This memo reports defect formation energy, maximum shift of a host atom and outward shift of the neighbours for 16 point defects in crystals that contain germanium. All values come from SevenNet-0 calculations in SevenNet.

```
crystal     crystal structure                                                defect  defect formation energy (eV)  max. shift of a host atom (Å)  mean outward shift of neighbours (Å)
GeSn3O8                  C2/m            Sn vacancy (site 2 of 2), cell of 35 atoms                        11.107                            0.2                                  0.07
TiGeO4                   Cmmm                   Ge-on-Ti antisite, cell of 24 atoms                         4.534                            0.0                                 -0.03
Nb3Ge                   Pm-3n                          Ge vacancy, cell of 31 atoms                         3.510                            0.1                                  0.02
Si2Ge3Sn                I-4m2           Ge vacancy (next to 4 Si), cell of 53 atoms                         2.315                            0.4                                 -0.38
YAl2Ge2                 P-3m1                           Y vacancy, cell of 29 atoms                         2.202                            0.1                                 -0.03
Ge2SiN4                P2_1/m             N vacancy (site 3 of 4), cell of 27 atoms                         2.053                            0.2                                 -0.15
Si3Ge2                    R3m            Ge vacancy (site 4 of 4), cell of 29 atoms                         1.557                            2.2                                 -0.63
GaGeTe                      –            Ge-on-Te antisite, sheet, cell of 24 atoms                         1.492                            0.1                                 -0.11
SiGeSnN4                   Pm     Sn-on-Ge antisite (site 1 of 2), cell of 28 atoms                         1.389                            0.3                                  0.15
Mg2Ge            antifluorite                          Ge vacancy, cell of 23 atoms                         1.255                            0.0                                 -0.05
Si3Ge7                    R3m            Si vacancy (site 3 of 3), cell of 39 atoms                         1.147                            2.0                                 -0.55
Si2Ge                   P-3m1  Si vacancy (next to 1 Ge and 3 Si), cell of 23 atoms                         1.078                            2.1                                 -0.55
Ge                   P6_3/mmc                          Ge vacancy, cell of 47 atoms                         1.012                            0.3                                 -0.34
NiPd2RuGe2              P-4m2                          Ni vacancy, cell of 23 atoms                         0.271                            0.2                                 -0.10
Si9Ge                     R3m                   Si-on-Ge antisite, cell of 40 atoms                        -0.006                            0.1                                 -0.05
Si3Ge2SnN8                 Pm     Si-on-Ge antisite (site 1 of 2), cell of 28 atoms                        -2.278                            0.3                                 -0.09
```

Crystals with a larger maximum shift of a host atom mostly have a smaller outward shift of the neighbours. The trend fails for the Sn-on-Ge antisite in SiGeSnN4 against the Ge-on-Te antisite in GaGeTe: the Sn-on-Ge antisite in SiGeSnN4 leads in maximum shift of a host atom (0.3 Å against 0.1 Å), but its outward shift of the neighbours is larger (0.15 Å against -0.11 Å). The Sn-on-Ge antisite in SiGeSnN4 tops the table in outward shift of the neighbours with 0.15 Å. The Ge vacancy in Si3Ge2 sits at the bottom with -0.63 Å. For the 8 crystals that contain silicon, the outward shift of the neighbours averages -0.28 Å. The rest average -0.07 Å.

Defect energies refer to neutral defects, with atoms exchanged with the pure elements.